Calculated values (r2SCAN+D3(BJ), GPAW) of the lattice parameter a, density and formation energy for 8 crystals of space group Pm follow.

```json
[
  {"crystal": "Al8Te3Se3S2", "a (Å)": 6.616, "density (g/cm³)": 3.5, "formation energy (eV/atom)": -0.69},
  {"crystal": "TiSiP2I2", "a (Å)": 6.498, "density (g/cm³)": 4.1, "formation energy (eV/atom)": -0.45},
  {"crystal": "NbGaSe2S2", "a (Å)": 5.919, "density (g/cm³)": 4.7, "formation energy (eV/atom)": -0.80},
  {"crystal": "Ga8Te3Se3S2", "a (Å)": 6.632, "density (g/cm³)": 5.0, "formation energy (eV/atom)": -0.59},
  {"crystal": "In8Te3Se3S2", "a (Å)": 7.062, "density (g/cm³)": 5.4, "formation energy (eV/atom)": -0.59},
  {"crystal": "ZrTeSe2", "a (Å)": 5.572, "density (g/cm³)": 6.1, "formation energy (eV/atom)": -1.09},
  {"crystal": "TaWSe2S2", "a (Å)": 5.746, "density (g/cm³)": 8.1, "formation energy (eV/atom)": -0.95},
  {"crystal": "HfPtTeSe3", "a (Å)": 6.116, "density (g/cm³)": 8.5, "formation energy (eV/atom)": -0.85}
]
```

The tendency is clear but not strict: a larger lattice parameter a usually means a higher formation energy. Ga8Te3Se3S2 and TiSiP2I2 do not fit. The lattice parameter a is larger for Ga8Te3Se3S2 (6.632 Å against 6.498 Å), while the formation energy of Ga8Te3Se3S2 is lower (-0.59 eV/atom against -0.45 eV/atom). In the series Al8Te3Se3S2 6.616 Å, Ga8Te3Se3S2 6.632 Å, In8Te3Se3S2 7.062 Å, the lattice parameter a increases at every step down the group. Of all entries, In8Te3Se3S2 has the largest lattice parameter a, at 7.062 Å, and ZrTeSe2 the smallest, at 5.572 Å.